### Calculated surface energy and mean nearest-neighbour distance of films with (110) faces

The following table gives surface energy and mean nearest-neighbour distance for 9 films with (110) faces. Each value is a calculated one. The method is PET-OMAD-S, and the program is UPET.

| crystal | crystal structure | film | surface energy (J/m²) | mean nearest-neighbour distance (Å) |
|---|---|---|---|---|
| AlAs(110) | zinc blende | 12.1 Å | 0.8 | 2.44 |
| CaBe2Ge2(110) | P4/nmm | 8.0 Å | 1.0 | 2.43 |
| HfTiN2(110) | P4/mmm | 4.3 Å | 1.4 | 2.10 |
| ScN(110) | rock salt | 6.4 Å | 2.7 | 2.07 |
| MgO(110) | rock salt | 12.0 Å | 2.3 | 2.06 |
| TaC(110) | zinc blende | 17.0 Å | 2.5 | 2.05 |
| MgHfN2(110) | I-42d | 5.1 Å | 1.8 | 2.00 |
| NiO(110) | rock salt | 8.6 Å | 1.0 | 1.98 |
| ScPO4(110) | I4_1/amd | 4.7 Å | 0.9 | 1.64 |

The surface energy and the mean nearest-neighbour distance appear unrelated in this table. The mean nearest-neighbour distance ranges from 1.64 Å for ScPO4(110) to 2.44 Å for AlAs(110).